In this section I turn to 9 point defects in crystals that contain silicon. Their distance to the site's neighbours and change in volume per atom, as listed below, come from calculations with PET-OMat-S that I carried out in UPET.

| crystal | crystal structure | defect | mean distance to neighbours (Å) | change in volume (%) |
|---|---|---|---|---|
| Ni3IrSi4 | Pm | 12.5% Al | 2.5388 | 0.712 |
| NiSi | Pnma | 6.25% Ga, −0.5% biaxial strain in the (001) plane | 2.4812 | 0.649 |
| Si | C2/m | 2.08% Al | 2.4387 | 0.706 |
| HfCo2Si2 | I4/mmm | Ge-doped, cell of 25 atoms | 2.3188 | 0.879 |
| NbSiC2 | P6_3mc | Bi-doped, cell of 32 atoms | 2.3026 | 4.135 |
| SiGe | C2/c | Co-doped, cell of 32 atoms | 2.2636 | -0.849 |
| SiGe5 | C222_1 | B-doped, cell of 24 atoms | 2.1563 | -3.740 |
| Si4GeC3 | Amm2 | 8.33% B | 2.0184 | 1.121 |
| SiC | R3m | 4.17% Al | 1.9998 | 0.829 |

Of the crystals in the table, Ni3IrSi4 with 12.5% Al has the largest distance to the site's neighbours, 2.5388 Å, and SiC with 4.17% Al the smallest, 1.9998 Å. The distance to the site's neighbours gives little indication of the change in volume per atom here. The two do not appear to be related in any clear way. I have separated the 3 crystals that contain carbon from the rest. Their mean distance to the site's neighbours is 2.1069 Å, against 2.3662 Å for the others. Although the distance to the site's neighbours of Ge-doped HfCo2Si2 (2.3188 Å) is close to that of Bi-doped NbSiC2 (2.3026 Å), their changes in volume per atom differ markedly, at 0.879 % and 4.135 %.